The table below lists effective electron mass and lattice parameter b for 6 crystals of space group Pm that contain nitrogen, all calculated at the SCAN level with VASP.

| crystal | electron mass (mₑ) | b (Å) |
|---|---|---|
| HfGeSn4N8 | 0.19 | 3.388 |
| Y3Al3Ga2N8 | 0.26 | 3.356 |
| Sc3Al3Ga2N8 | 0.31 | 3.271 |
| Al3Ga2In3N8 | 0.19 | 3.264 |
| Ga3InN4 | 0.13 | 3.262 |
| Al2GaInN4 | 0.21 | 3.216 |

- In this table, effective electron mass and lattice parameter b show no clear relation to each other.
- Ranked by effective electron mass, Sc3Al3Ga2N8 stands at the top with 0.31 mₑ and Ga3InN4 at the bottom with 0.13 mₑ.
- The 3 crystals that contain indium have a mean effective electron mass of 0.18 mₑ, and the others one of 0.25 mₑ.